**Density, estimated Vickers hardness and elastic constant C33 of crystals that contain nitrogen**

The table lists density, estimated Vickers hardness and elastic constant C33 for 7 crystals that contain nitrogen, calculated with PBEsol in VASP.

```
crystal   structure  density (g/cm³)  estimated Vickers hardness (GPa)  C33 (GPa)
In4AsPN2      P-42m            5.983                                 5     109.12
Al5GaN6        P31m            3.764                                18     368.38
AlB2N3         P3m1            3.401                                29     781.22
InB2PN2       I-4m2            5.074                                18     380.74
AlB2N3        I-4m2            3.447                                34     607.00
AlB3P2N2       P3m1            3.120                                20     520.83
AlGa2PN2       P3m1            4.565                                10     293.92
```

- The highest elastic constant C33 in the table belongs to AlB2N3 (P3m1) (781.22 GPa), the lowest to In4AsPN2 (109.12 GPa).
- A higher elastic constant C33 generally goes with a higher estimated Vickers hardness, though not in every case.
- AlB2N3 (P3m1) and AlB2N3 (I-4m2) break the pattern. Elastic constant C33: 781.22 GPa for AlB2N3 (P3m1), 607.00 GPa for AlB2N3 (I-4m2). Estimated Vickers hardness: 29 GPa for AlB2N3 (P3m1), 34 GPa for AlB2N3 (I-4m2), so the estimated Vickers hardness of AlB2N3 (P3m1) is lower.
- The 4 crystals that contain boron have a mean elastic constant C33 of 572.45 GPa. The others average 257.14 GPa.